Given: the density and volume per atom of 15 crystals of two elements, as calculated with PBE in VASP. The mean atomic mass needs no calculation of the crystal. The formula gives it.

| crystal | structure | density (g/cm³) | volume per atom (Å³) | mean atomic mass (u) |
|---|---|---|---|---|
| Hg2F | rutile | 9.71 | 23.96 | 140.1 |
| AsSe2 | cubic Laves | 6.05 | 21.29 | 77.6 |
| Ta4N | Im-3m | 14.76 | 16.60 | 147.6 |
| ZnAu | CsCl type | 13.45 | 16.19 | 131.2 |
| InAs | P6_222 | 5.94 | 26.54 | 94.9 |
| WPb | rock salt | 14.21 | 22.85 | 195.5 |
| Sn2O | CdI2 type | 7.04 | 19.94 | 84.5 |
| Mo2Sb | P6/mmm | 9.34 | 18.58 | 104.6 |
| Pt2Rh | cubic Laves | 16.64 | 16.40 | 164.4 |
| Cs2Br3 | R-3c | 2.85 | 58.90 | 101.1 |
| TaBr | CsCl type | 11.83 | 18.31 | 130.4 |
| Ti2Ga3 | Fd-3m | 3.66 | 27.64 | 61.0 |
| Pd2Cl | I4/mmm | 7.46 | 18.41 | 82.8 |
| TaSi6 | Pm-3m | 3.06 | 27.06 | 49.9 |
| SnTe2 | rutile | 5.61 | 36.92 | 124.6 |

Crystals with a larger volume per atom mostly have a lower density. The tendency does not hold for WPb against Pd2Cl. With a volume per atom of 22.85 Å³ against 18.41 Å³, WPb still has a density of 14.21 g/cm³, which is higher than the 7.46 g/cm³ of Pd2Cl. Why is WPb denser than Pd2Cl despite its larger volume per atom? Its atoms are heavier on average, 195.5 u against 82.8 u, and density is mean atomic mass divided by volume per atom. The volume per atom ranges from 16.19 Å³ for ZnAu to 58.90 Å³ for Cs2Br3.